Below are band gap, effective electron mass and effective hole mass of 6 crystals that contain germanium. All values were calculated with optB88-vdW in VASP 6.6.1. Before these calculations, each structure was relaxed with r2SCAN. These calculations do not show whether all of these crystals can be made. Some exist only on paper.

```
crystal	structure	band gap (eV)	electron mass (mₑ)	hole mass (mₑ)
Si3Ge2SnN8	Pm	2.621	0.37	1.4
GeSnC2	Cm	1.878	0.18	0.4
MgCdGeSnO6	R3	1.717	0.24	2.1
Zr4NiPt3Ge4	R3m	0.873	1.29	0.5
Ti4NiPt3Ge4	R3m	0.828	2.31	0.8
Hf4NiPt3Ge4	R3m	0.782	1.13	0.4
```

The effective electron mass and the band gap tend to move in opposite directions: a larger effective electron mass mostly comes with a smaller band gap. Si3Ge2SnN8 does not fit this trend. Its effective electron mass is larger than that of GeSnC2 (0.37 mₑ against 0.18 mₑ), yet its band gap is larger (2.621 eV against 1.878 eV). Among the 3 crystals that contain tin, the mean band gap is 2.072 eV. Among the others it is 0.828 eV. In the series Ti4NiPt3Ge4 0.828 eV, Zr4NiPt3Ge4 0.873 eV, Hf4NiPt3Ge4 0.782 eV, one element moves down its group, but the band gap neither rises nor falls throughout. Of all crystals here, Si3Ge2SnN8 has the largest band gap and Hf4NiPt3Ge4 the smallest.